# Longitudinal speed of sound, shear modulus and Debye temperature of crystals of space group C222_1: calculated values

For 14 crystals of space group C222_1, the longitudinal speed of sound, shear modulus and Debye temperature were computed with PET-OMat-S in UPET 0.3.1, and the results appear in the table.

```json
[
  {"crystal": "NaLiIn2Se4", "longitudinal speed of sound (km/s)": 3.005, "shear modulus (GPa)": 7.69, "elastic Debye temperature (K)": 151},
  {"crystal": "SnPb3C2", "longitudinal speed of sound (km/s)": 3.187, "shear modulus (GPa)": 23.55, "elastic Debye temperature (K)": 190},
  {"crystal": "SnSiO4", "longitudinal speed of sound (km/s)": 3.276, "shear modulus (GPa)": 17.47, "elastic Debye temperature (K)": 285},
  {"crystal": "NaLiGa2Se4", "longitudinal speed of sound (km/s)": 3.334, "shear modulus (GPa)": 10.53, "elastic Debye temperature (K)": 187},
  {"crystal": "ZnCdHgSe3", "longitudinal speed of sound (km/s)": 3.417, "shear modulus (GPa)": 18.23, "elastic Debye temperature (K)": 190},
  {"crystal": "YGaSb2", "longitudinal speed of sound (km/s)": 3.891, "shear modulus (GPa)": 30.83, "elastic Debye temperature (K)": 245},
  {"crystal": "AlIn2B2Sb5", "longitudinal speed of sound (km/s)": 4.109, "shear modulus (GPa)": 27.43, "elastic Debye temperature (K)": 248},
  {"crystal": "Ga2AgAsSeS", "longitudinal speed of sound (km/s)": 4.174, "shear modulus (GPa)": 24.19, "elastic Debye temperature (K)": 254},
  {"crystal": "In3AsP2", "longitudinal speed of sound (km/s)": 4.396, "shear modulus (GPa)": 29.26, "elastic Debye temperature (K)": 272},
  {"crystal": "RbLaSi4", "longitudinal speed of sound (km/s)": 4.723, "shear modulus (GPa)": 23.91, "elastic Debye temperature (K)": 286},
  {"crystal": "TiVW2N2", "longitudinal speed of sound (km/s)": 5.229, "shear modulus (GPa)": 76.93, "elastic Debye temperature (K)": 379},
  {"crystal": "Al3SbAsP", "longitudinal speed of sound (km/s)": 5.679, "shear modulus (GPa)": 35.72, "elastic Debye temperature (K)": 365},
  {"crystal": "Fe3CoB4", "longitudinal speed of sound (km/s)": 7.841, "shear modulus (GPa)": 133.53, "elastic Debye temperature (K)": 723},
  {"crystal": "Si3GeC2", "longitudinal speed of sound (km/s)": 8.863, "shear modulus (GPa)": 109.43, "elastic Debye temperature (K)": 750}
]
```

Where the longitudinal speed of sound was higher, the Debye temperature was usually higher too. The tendency did not hold for YGaSb2 and SnSiO4. Although YGaSb2 had the higher longitudinal speed of sound, 3.891 km/s against 3.276 km/s, its Debye temperature was lower (245 K against 285 K). The mean longitudinal speed of sound was 3.482 km/s for the 4 crystals that contain selenium and 5.119 km/s for the remainder. The highest longitudinal speed of sound belonged to Si3GeC2 (8.863 km/s), the lowest to NaLiIn2Se4 (3.005 km/s).